For 11 films with (10-10) faces, the electron affinity, ionisation energy and band gap were computed with r2SCAN+rVV10 using VASP 6.6.1, and the results are given in the table. The calculations start from structures previously relaxed with PBE.

| crystal | crystal structure | film | electron affinity (eV) | ionisation energy (eV) | band gap (eV) |
|---|---|---|---|---|---|
| SiC(10-10) | wurtzite | 5.4 Å, H-capped | 1.45 | 5.27 | 3.8 |
| Y2Sc4Al3N9(10-10) | – | 8 Å, Y at the surface | 2.52 | 3.16 | 0.6 |
| AlN(10-10) | P6_3/mmc | 14.3 Å | 2.67 | 4.81 | 2.1 |
| Lu2Sc4Al3N9(10-10) | – | 8 Å, Lu at the surface | 2.88 | 3.56 | 0.7 |
| Sc2AlN3(10-10) | – | 8 Å, Sc at the surface | 3.03 | 4.05 | 1.0 |
| MgS(10-10) | P6_3mc | 3.5 Å | 3.40 | 4.90 | 1.5 |
| SiGe3(10-10) | P6_3mc | 13.9 Å, H-capped | 3.70 | 4.52 | 0.8 |
| CdTe(10-10) | wurtzite | 8.1 Å | 3.88 | 5.60 | 1.7 |
| GaN(10-10) | wurtzite | 5.6 Å | 3.88 | 5.96 | 2.1 |
| InP(10-10) | wurtzite | 14.6 Å | 4.23 | 5.40 | 1.2 |
| Sc4Al3Ga2N9(10-10) | – | 8 Å, Ga at the surface | 5.21 | 5.46 | 0.2 |

At 5.96 eV, GaN(10-10) has the highest ionisation energy in the table, and Y2Sc4Al3N9(10-10), at 3.16 eV, has the lowest. In most cases, a crystal with a larger electron affinity than another also has the higher ionisation energy of the two.

The tendency does not hold for Sc2AlN3(10-10) and SiC(10-10): Sc2AlN3(10-10) has the larger electron affinity of the two, 3.03 eV against 1.45 eV, but its ionisation energy, 4.05 eV, is lower than that of SiC(10-10), 5.27 eV. Taken as a group, the 4 crystals that contain scandium average 4.06 eV in ionisation energy. The others average 5.21 eV.